For 6 crystals that contain copper, Debye temperature, mean nearest-neighbour distance and shear modulus were calculated with vdW-DF-C09 in SIESTA. The table sums up what came out. The average atomic mass needs no calculation of this kind, since the formula fixes it.

| crystal | structure | mean atomic mass (u) | elastic Debye temperature (K) | mean nearest-neighbour distance (Å) | shear modulus (GPa) |
|---|---|---|---|---|---|
| Zn3CuO4 | Pm-3m | 40.5 | 519.09 | 2.1171 | 77 |
| TaCuO3 | R-3c | 58.5 | 428.17 | 1.9997 | 71 |
| ZnCu3O4 | Pm-3m | 40.0 | 463.39 | 2.1029 | 60 |
| CuO | rock salt | 39.8 | 436.16 | 2.0933 | 53 |
| In4CuAg | I422 | 105.1 | 210.84 | 2.8275 | 25 |
| LaCu | CsCl type | 101.2 | 158.61 | 3.0755 | 13 |

In most cases a higher Debye temperature goes along with a higher shear modulus. The trend breaks for ZnCu3O4 and TaCuO3. With 463.39 K against 428.17 K, the Debye temperature of ZnCu3O4 is higher, while its shear modulus of 60 GPa is lower than the 71 GPa of TaCuO3.